VASP 6.6.1 was used with PBE to calculate the maximum gap near the Fermi level and distance to the site's neighbours of the 11 arsenic-doped crystals tabulated below.

```
crystal   crystal structure                                                             defect  max. gap near the Fermi level (eV)  mean distance to neighbours (Å)
SiGe                   Pmm2                                         As-doped, cell of 32 atoms                               0.388                             2.47
ZnS             zinc blende                                         As-doped, cell of 32 atoms                               1.659                             2.41
TlSbPF                  R3m                                         As-doped, cell of 28 atoms                               0.637                             2.43
Pb6Te5Se               C2/m                                         As-doped, cell of 24 atoms                               0.573                             3.05
SiO2                 P6_322                                         As-doped, cell of 36 atoms                               2.272                             2.27
SiC7                  P-42m  As-doped, −1% biaxial strain in the (001) plane, cell of 32 atoms                               2.400                             1.81
Li3PO4               Pmn2_1                                         As-doped, cell of 32 atoms                               4.905                             1.72
Zn2SeS                P-4m2                                         As-doped, cell of 32 atoms                               1.165                             2.42
RuSi                  P2_13                                         As-doped, cell of 32 atoms                               0.264                             2.77
MgO               rock salt                                         As-doped, cell of 54 atoms                               2.246                             2.37
Li5CuSO2             P4/mmm                                         As-doped, cell of 36 atoms                               1.771                             2.67
```

As a rule, though not without exception, a larger maximum gap near the Fermi level is accompanied by a smaller distance to the site's neighbours in this set. As-doped Li5CuSO2 and As-doped TlSbPF go against this tendency. The maximum gap near the Fermi level of As-doped Li5CuSO2 is larger (1.771 eV compared with 0.637 eV), but its distance to the site's neighbours, at 2.67 Å, is larger than the 2.43 Å of As-doped TlSbPF. At 3.05 Å, the distance to the site's neighbours of As-doped Pb6Te5Se is the largest in the table, whereas that of As-doped Li3PO4, at 1.72 Å, is the smallest.